The table lists the density, mean nearest-neighbour distance and formation energy of 11 crystals that contain vanadium. All values were calculated with SevenNet-l3i5 in SevenNet.

| crystal | structure | density (g/cm³) | mean nearest-neighbour distance (Å) | formation energy (eV/atom) |
|---|---|---|---|---|
| VCrN2 | P4/mmm | 6.17 | 2.042 | -0.745 |
| TaV2N3 | P-3m1 | 9.55 | 2.085 | -0.990 |
| VMoN2 | P-3m1 | 7.66 | 2.124 | -0.761 |
| Ba2VAsN4 | P4mm | 5.84 | 2.129 | -0.515 |
| VCoNiSi6 | I4mm | 4.50 | 2.350 | -0.379 |
| TiV3CoPd3Si4 | Pm | 6.90 | 2.407 | -0.596 |
| VCo2Si | Heusler | 7.16 | 2.457 | -0.458 |
| VFeSb | half-Heusler | 7.83 | 2.506 | -0.249 |
| V3Sb | Pm-3n | 7.59 | 2.540 | -0.202 |
| Nb2V2SiGe | P4mm | 7.06 | 2.579 | -0.555 |
| VGe3 | Pm-3n | 6.76 | 2.621 | 0.207 |

- There is a trend between the mean nearest-neighbour distance and the formation energy. Crystals with a larger mean nearest-neighbour distance mostly show a higher formation energy.
- Nb2V2SiGe and VCoNiSi6 break the pattern. The mean nearest-neighbour distance is 2.579 Å for Nb2V2SiGe and 2.350 Å for VCoNiSi6. The formation energy is -0.555 eV/atom for Nb2V2SiGe and -0.379 eV/atom for VCoNiSi6, so that of Nb2V2SiGe is lower.
- This is not the only exception. For TiV3CoPd3Si4 and Ba2VAsN4, the mean nearest-neighbour distance is 2.407 Å and 2.129 Å, so TiV3CoPd3Si4 has the larger mean nearest-neighbour distance. The formation energy is -0.596 eV/atom for TiV3CoPd3Si4 and -0.515 eV/atom for Ba2VAsN4, so the formation energy of TiV3CoPd3Si4 is lower.
- We can split the table in two. The 4 crystals that contain nitrogen average -0.753 eV/atom in formation energy. The others average -0.319 eV/atom.
- VGe3 has the highest formation energy in the table, 0.207 eV/atom. TaV2N3 has the lowest, -0.990 eV/atom.

Some of these crystals exist only on paper. Calculations of this kind do not show which of them can be made.